**Maximum atomic spin moment and gap between filled and empty levels of point defects in crystals that contain tellurium**

Here are 8 point defects in crystals that contain tellurium. We calculated their maximum atomic spin moment and gap between filled and empty levels with PBEsol, using SIESTA 5.4.2.

| crystal | crystal structure | defect | max. spin moment of an atom (μB) | gap between filled and empty levels (eV) |
|---|---|---|---|---|
| Cd3TeSe2 | P3m1 | Cd vacancy (site 4 of 6), cell of 35 atoms | 0.00 | 0.00 |
| AlGaTe2 | – | Si-doped, sheet, cell of 36 atoms | 0.13 | 0.00 |
| MgTe | Imm2 | Bi-doped, +0.5% biaxial strain in the (110) plane, cell of 32 atoms | 0.45 | 0.00 |
| Ga2TeS2 | I4_1md | Ga-on-Te antisite, cell of 30 atoms | 0.48 | 0.08 |
| Mg4Te3Se | P-4m2 | As-doped, cell of 32 atoms | 0.55 | 0.30 |
| ZnCd2Te3 | I-4m2 | V-doped, cell of 30 atoms | 2.86 | 0.00 |
| CdTe | P3_121 | 8.33% Mn | 4.34 | 0.19 |
| ZnCdTe2 | R3m | 14.3% Mn | 4.37 | 0.81 |

Put the maximum atomic spin moment next to the gap between filled and empty levels. Mostly, when one goes up, so does the other. But look at V-doped ZnCd2Te3 and the Ga-on-Te antisite in Ga2TeS2. V-doped ZnCd2Te3 has the larger maximum atomic spin moment, 2.86 μB against 0.48 μB. Yet its gap between filled and empty levels is smaller: 0.00 eV against 0.08 eV. Compare CdTe with 8.33% Mn and ZnCdTe2 with 14.3% Mn. The maximum atomic spin moment is almost the same, 4.34 μB and 4.37 μB. The gap between filled and empty levels isn't: 0.19 eV against 0.81 eV.